For 8 point defects in crystals that contain oxygen, the table gives the maximum atomic spin moment and maximum gap near the Fermi level as calculated with PBE in Quantum ESPRESSO.

```
crystal,crystal structure,defect,max. spin moment of an atom (μB),max. gap near the Fermi level (eV)
MnAlO3,P-1,"O vacancy (site 3 of 3), cell of 29 atoms",3.4,0.64
NaCoO2,R-3m,"Na vacancy, cell of 27 atoms",0.1,0.87
LiNbO3,R-3,"Nb interstitial, cell of 41 atoms",0.1,1.94
Al2O3,C2/m,12.5% Ge,0.2,2.19
Mg4SiGeO8,P3m1,25% Ag,0.4,2.25
ScGaO3,R-3,"Sn-doped, cell of 40 atoms",0.2,2.53
Zr2HfTiO8,I-42m,"Y-doped, cell of 24 atoms",0.1,3.36
MgO,rock salt,"N-doped, cell of 54 atoms",0.5,3.72
```

In this set, the maximum atomic spin moment does not follow the maximum gap near the Fermi level in any clear way. N-doped MgO has the largest maximum gap near the Fermi level in the table (3.72 eV), and the O vacancy in MnAlO3 has the smallest maximum gap near the Fermi level (0.64 eV).